Results for crystals of space group P-3m1: volume per atom and density

In the table that follows, 14 crystals of space group P-3m1 are listed together with their volume per atom and density. These values were not measured but calculated, with PBE in the unnamed code. The mean atomic mass was derived from the formula of each crystal rather than from the calculations.

```
crystal    volume per atom (Å³)  mean atomic mass (u)  density (g/cm³)
Si2Bi2S                    31.5                 101.2            5.340
Si3Bi2Te3                  29.1                 110.6            6.309
MgTl2S2                    28.6                  99.4            5.778
Sc2SnSe5                   28.4                  75.4            4.410
Si2Te4S                    26.6                  85.5            5.345
NaMg2Si2                   22.2                  25.6            1.915
Mg3Sn2N2                   17.4                  48.3            4.618
Ti3Pb2O2                   16.8                  84.3            8.315
ZnSn2N2                    16.7                  66.2            6.587
TaAl5B                     15.5                  46.7            5.000
BSi2N                      14.3                  20.2            2.348
ZrC                        13.1                  51.6            6.565
Be2H3O                     10.2                   6.2            1.005
Ni2C3                       9.2                  30.7            5.542
```

Crystals with a higher mean atomic mass tended to have a larger volume per atom as well. One exception was ZrC: its mean atomic mass was higher than that of NaMg2Si2 (51.6 u against 25.6 u), yet its volume per atom, 13.1 Å³, was smaller than the 22.2 Å³ of NaMg2Si2. Similarly, ZnSn2N2 showed a higher mean atomic mass than Mg3Sn2N2 (66.2 u and 48.3 u, respectively) and nevertheless a volume per atom that was smaller (16.7 Å³ and 17.4 Å³). Splitting the table into the 3 crystals that contain sulfur and the rest gave mean values of the volume per atom of 28.9 Å³ and 17.5 Å³, respectively. The values of the volume per atom spanned the range between Ni2C3, with 9.2 Å³, and Si2Bi2S, with 31.5 Å³. Although Si2Te4S and Ti3Pb2O2 hardly differed in mean atomic mass (85.5 u against 84.3 u), they differed clearly in volume per atom, which was 26.6 Å³ for Si2Te4S and 16.8 Å³ for Ti3Pb2O2.